For this exercise we computed the band gaps of 15 crystals that contain calcium with vdW-DF-C09, using SIESTA 5.4.2, and collected the results in the following table. All calculations start from structures that were relaxed with r2SCAN in a previous step. Keep in mind that the mean atomic mass needs no calculation at all: the formula alone determines it.

```
crystal,mean atomic mass (u),band gap (eV)
BaCaPd4Bi4 (I4/mmm),144,0.00
BaCaHf2O6 (Amm2),63,3.62
SrCaZrVO6 (F-43m),37,0.00
CaHfAl2O6 (R32),37,3.95
CaZrAl2O6 (R32),28,3.66
BaCaPd4P4 (I4/mmm),73,0.00
BaCaPd4As4 (I4/mmm),90,0.00
BaCaSn2O6 (P4/mmm),51,0.92
CaLaAlO4 (I4mm),39,2.93
SrCaRu2O6 (Imm2),43,0.00
CaSn2PbO6 (P4/mmm),58,1.23
CaMgO2 (Pmmn),24,4.28
Ba2CaTi3O9 (P-3m1),40,1.77
BaCaPd4Sb4 (I4/mmm),109,0.00
Ca2ScTaO6 (P4/mmm),40,1.93
```

If you plot the band gap against the mean atomic mass, most points follow a falling trend, so a higher mean atomic mass usually means a smaller band gap. You can see an exception in BaCaHf2O6 and SrCaZrVO6: BaCaHf2O6 has the higher mean atomic mass of the two, 63 u compared with 37 u, and still its band gap (3.62 eV) is larger than that of SrCaZrVO6 (0.00 eV).